How arsenic-doped crystals compare in distance to the site's neighbours and maximum gap near the Fermi level

What follows are the calculated distance to the site's neighbours and maximum gap near the Fermi level of 11 arsenic-doped crystals. The method was PBEsol, and the program was the unnamed code.

| crystal | crystal structure | defect | mean distance to neighbours (Å) | max. gap near the Fermi level (eV) |
|---|---|---|---|---|
| MgCN2 | R-3m | As-doped, cell of 64 atoms | 1.7162 | 2.927 |
| C | P6_3/mmc | As-doped, cell of 72 atoms | 1.7758 | 2.704 |
| MoS2 | – | As-doped, sheet, cell of 36 atoms | 2.5614 | 1.731 |
| ZnS | R3m | As-doped, cell of 30 atoms | 2.3830 | 1.680 |
| ZnP2 | Pna2_1 | As-doped, cell of 24 atoms | 2.3689 | 1.248 |
| In2TeSe | – | As-doped, sheet, cell of 36 atoms | 2.6192 | 1.093 |
| Ba2ZrTiO6 | P4mm | As-doped, cell of 40 atoms | 2.3954 | 0.913 |
| GaP | zinc blende | As-doped, cell of 32 atoms | 2.5027 | 0.483 |
| SiGe | Cm | As-doped, cell of 36 atoms | 2.4675 | 0.368 |
| HfSe2 | – | As-doped, sheet, cell of 48 atoms | 2.6099 | 0.320 |
| BiSb3Te6 | – | As-doped, sheet, cell of 30 atoms | 2.6168 | 0.297 |

As a rule, the distance to the site's neighbours is smaller where the maximum gap near the Fermi level is larger. As-doped MoS2 and As-doped Ba2ZrTiO6 break the pattern. The maximum gap near the Fermi level of As-doped MoS2, 1.731 eV, is larger than the 0.913 eV of As-doped Ba2ZrTiO6. Even so, its distance to the site's neighbours is larger: 2.5614 Å against 2.3954 Å. The maximum gap near the Fermi level is largest for As-doped MgCN2 (2.927 eV) and smallest for As-doped BiSb3Te6 (0.297 eV).